Data memo: effective hole mass and band gap of crystals of 5 elements

Below are calculated values of effective hole mass and band gap for 9 crystals of 5 elements. All calculations used PBEsol in VASP 6.6.1. The calculations do not address whether these crystals can all be made. Some have not been made.

```
crystal,structure,hole mass (mₑ),band gap (eV)
K2Zr2Au2PN3,Fmm2,0.254,0.42
Cd3Pb9Te6SeS5,Cm,0.265,0.49
Al5In2Sb3AsP3,Cm,0.295,0.56
Mg2Cd2TeSeS2,Cmm2,0.340,1.21
MgZn2CdSe3S,Cm,0.310,1.29
YSc2AlGa4N8,I-4m2,1.387,1.70
Mg2Zn2SiGeO8,Imm2,1.164,2.43
HfTiSiSnO8,I-4m2,1.413,2.65
BaGaBO3F2,P6_3/m,2.737,5.21
```

The band gap ranges from 0.42 eV for K2Zr2Au2PN3 to 5.21 eV for BaGaBO3F2. As a rule, the effective hole mass is larger for the crystals whose band gap is larger. The tendency does not hold for MgZn2CdSe3S and Mg2Cd2TeSeS2. Although MgZn2CdSe3S has the larger band gap, 1.29 eV against 1.21 eV, its effective hole mass of 0.310 mₑ is smaller than the 0.340 mₑ of Mg2Cd2TeSeS2.